# Computed transverse speed of sound and band gap for a set of crystals of space group Pmmn

For 10 crystals of space group Pmmn, the transverse speed of sound and band gap were computed with PBEsol using the unnamed plane-wave code, and the results are collected in the following table.

```
crystal  transverse speed of sound (km/s)  band gap (eV)
Ta2O5                               2.784           2.27
Nb2O5                               3.460           2.19
V2O5                                3.001           1.82
ScInN2                              4.168           1.73
RbV2O5                              2.699           0.26
VPdPt                               2.832           0.00
Ag2GeO3                             1.952           0.00
ScZrN2                              5.487           0.00
VNi4Mo                              3.377           0.00
YScN2                               5.130           0.00
```

Within this set, the transverse speed of sound cannot be inferred from the band gap in any clear way. In V2O5 1.82 eV, Nb2O5 2.19 eV, Ta2O5 2.27 eV, where one element is exchanged for successive members of the same group, the band gap grows from each compound to the next. Separating the 5 crystals that contain oxygen from the others gives mean band gaps of 1.31 eV and 0.35 eV, respectively.